For 10 crystals that contain sulfur, the mean nearest-neighbour distance and band gap were calculated with PBEsol, using CP2K 2026.2, and the results are collected in the following table.

```
crystal,structure,mean nearest-neighbour distance (Å),band gap (eV)
SnS,rock salt,2.9123,0.00
Ca2SO,P4/mmm,2.6594,2.25
Cd5Te2Se2S,R3m,2.6535,0.00
K2Y2S3O,Pm,2.6317,2.18
HgS,P6_3mc,2.5587,0.00
Sr2PdS3,Immm,2.5480,0.00
ZnS,NiAs type,2.5257,0.23
AuSbS2,P3m1,2.4461,0.00
Pd4Te3SeS4,P1,2.3832,0.19
WTeS6,P4/mmm,2.3631,0.00
```

The table offers no clear connection between the mean nearest-neighbour distance of a crystal and its band gap. Although the mean nearest-neighbour distance of Ca2SO (2.6594 Å) is close to that of Cd5Te2Se2S (2.6535 Å), their band gap differs markedly: 2.25 eV against 0.00 eV.